I computed the surface energy, mean nearest-neighbour distance and work function for 6 films with (101) faces with LDA, using VASP 6.6.1, and collect the results in the following table.

| crystal | crystal structure | film | surface energy (J/m²) | mean nearest-neighbour distance (Å) | work function (eV) |
|---|---|---|---|---|---|
| Hf2Si(101) | I4/mcm | 10.0 Å | 2.476 | 2.67 | 3.74 |
| Ta2Ni(101) | I4/mcm | 3.8 Å | 3.021 | 2.46 | 4.52 |
| Fe2B(101) | I4/mcm | 6.3 Å | 3.546 | 2.04 | 4.81 |
| CuO(101) | P4_2/mmc | 7.5 Å | 0.924 | 1.84 | 5.68 |
| NiCu(101) | P4/mmm | 8.0 Å | 2.127 | 2.41 | 5.39 |
| Mg2Ni(101) | I4/mcm | 9.9 Å | 1.254 | 2.49 | 3.95 |

The work function and the mean nearest-neighbour distance tend to move in opposite directions: where the work function is larger, the mean nearest-neighbour distance is mostly smaller. One counterexample is NiCu(101) compared with Fe2B(101). Its work function is larger (5.39 eV versus 4.81 eV), while its mean nearest-neighbour distance is larger (2.41 Å versus 2.04 Å). In this table CuO(101) has the largest work function, 5.68 eV, and Hf2Si(101) the smallest, 3.74 eV.